## Calculated work function and surface energy of films with (311) faces

Calculations with PBEsol in VASP give the work function and surface energy of the 6 films with (311) faces collected in the table.

```
crystal     crystal structure    film  work function (eV)  surface energy (J/m²)
Al2Pt(311)       antifluorite  10.7 Å                 4.4                   1.88
MnNi3(311)         Cu3Au type   4.2 Å                 4.8                   2.72
Sr(311)                   bcc   5.1 Å                 2.5                   0.43
FeNi3(311)         Cu3Au type   4.2 Å                 4.8                   2.74
Mg(311)                   fcc   5.4 Å                 3.7                   0.80
Pd3Sn(311)         Cu3Au type   3.6 Å                 4.8                   1.68
```

On the whole, the surface energy is higher where the work function is larger, though the tendency is not without exceptions. An exception is Pd3Sn(311): its work function is larger than that of Al2Pt(311) (4.8 eV against 4.4 eV), yet its surface energy is lower (1.68 J/m² against 1.88 J/m²).